**Distance to the site's neighbours and change in volume per atom of point defects in crystals that contain aluminium**

This section reports calculated distance to the site's neighbours and change in volume per atom for 13 point defects in crystals that contain aluminium. All values come from PET-OMAD-S calculations carried out in UPET.

```
crystal       crystal structure                      defect  mean distance to neighbours (Å)  change in volume (%)
Al5GaAs6                   Pmm2   S-doped, cell of 24 atoms                           2.4627                -0.986
TiAl2                      Cmmm  Mo-doped, cell of 36 atoms                           2.8017                -0.592
AlGaSbP                     R3m  Zn-doped, cell of 28 atoms                           2.4783                -0.545
Al3GaBiAs3                  R3m  Zn-doped, cell of 32 atoms                           2.4541                -0.312
AlInSbP                    P3m1  Zn-doped, cell of 36 atoms                           2.5278                -0.296
AlGa4AsP4                   R3m  Zn-doped, cell of 30 atoms                           2.3495                -0.155
Al2In2SbAs2P                 Pm                      25% Si                           2.5332                -0.140
Ba3Al3Ga2              P6_3/mmc  Li-doped, cell of 32 atoms                           2.7205                 0.781
Al2PN                      P3m1                    11.1% Se                           2.4008                 0.835
Ti3Al8Mo                   Imm2  Hg-doped, cell of 24 atoms                           2.8287                 1.284
TiAlCu                     P3m1                      25% Zn                           2.7306                 1.663
AlInCdO4                    R3m  Sn-doped, cell of 28 atoms                           2.0414                 3.509
Al5Ga2                     R-3m                      20% Pb                           3.1959                17.183
```

Of the crystals listed, Al5Ga2 with 20% Pb has the largest distance to the site's neighbours, at 3.1959 Å, and Sn-doped AlInCdO4 the smallest distance to the site's neighbours, at 2.0414 Å. No clear relationship between the change in volume per atom and the distance to the site's neighbours emerges from this table.